### Calculated minimum direct gap and lattice parameter a for crystals of space group Pa-3

Here we turn to 6 crystals of space group Pa-3. Their minimum direct gap and lattice parameter a, as calculated with LDA in VASP 6.6.1, are listed in the table that follows. The mean atomic mass in the table is not a result of the calculations but follows directly from the formula.

| crystal | minimum direct gap (eV) | a (Å) | mean atomic mass (u) |
|---|---|---|---|
| InHO2 | 1.890 | 5.28 | 37.0 |
| AlAs | 0.354 | 6.90 | 51.0 |
| MgF2 | 7.114 | 4.86 | 20.8 |
| MgH2 | 3.235 | 4.73 | 8.8 |
| HfS2 | 0.441 | 6.18 | 80.9 |
| MgO2 | 4.125 | 4.78 | 18.8 |

In the table, AlAs has the largest lattice parameter a and MgH2 the smallest, with values of 6.90 Å and 4.73 Å respectively. On the whole, crystals with a higher mean atomic mass also tend to have a larger lattice parameter a, although the trend is not without exceptions. HfS2 is one case that doesn't fit. Its mean atomic mass of 80.9 u is higher than the 51.0 u of AlAs. Its lattice parameter a of 6.18 Å is smaller than the 6.90 Å of AlAs. Averaging over the 3 crystals that contain magnesium, we obtain a lattice parameter a of 4.79 Å, whereas the rest of the table gives 6.12 Å.